## Crystals of space group P4/mmm that contain tin: elastic constant C11, minimum optical phonon frequency and Debye temperature

Listed below are 12 crystals of space group P4/mmm that contain tin together with their elastic constant C11, minimum optical phonon frequency and Debye temperature, each obtained from a SevenNet-l3i5 calculation in SevenNet.

| crystal | C11 (GPa) | min. optical phonon at Γ (cm⁻¹) | elastic Debye temperature (K) |
|---|---|---|---|
| ZnCdSn2O4 | 170.84 | −311 | 283 |
| CaHf2SnO6 | 337.25 | −153 | 460 |
| SrHf2SnO6 | 327.07 | −135 | 442 |
| BaHf2SnO6 | 307.59 | −126 | 423 |
| NaYSn2O6 | 287.37 | −124 | 518 |
| BaSn2PbO6 | 255.96 | −81 | 445 |
| RbLaSn2O6 | 260.73 | 28 | 489 |
| NiPt2Sn | 238.44 | 54 | 246 |
| Ca6SiSnO2 | 111.00 | 54 | 391 |
| Cu6AuSn | 165.39 | 75 | 238 |
| Mn6GeSn | 188.60 | 111 | 378 |
| Co2NiSn | 215.33 | 117 | 361 |

Of the crystals listed, CaHf2SnO6 has the highest elastic constant C11, at 337.25 GPa, and Ca6SiSnO2 the lowest elastic constant C11, at 111.00 GPa. Taken as a whole, the table suggests that a higher Debye temperature usually accompanies a higher elastic constant C11. One departure from the trend involves NiPt2Sn and Ca6SiSnO2. The elastic constant C11 is 238.44 GPa for NiPt2Sn and 111.00 GPa for Ca6SiSnO2, whereas the Debye temperature is 246 K and 391 K respectively, so the Debye temperature of NiPt2Sn is lower despite its higher elastic constant C11. Another exception is found in SrHf2SnO6 and RbLaSn2O6. Although SrHf2SnO6 has the higher elastic constant C11, at 327.07 GPa compared with 260.73 GPa, its Debye temperature is lower, being 442 K against 489 K for RbLaSn2O6. A negative value in the table below should be read as an imaginary frequency, and it shows that the structure is not stable as it stands.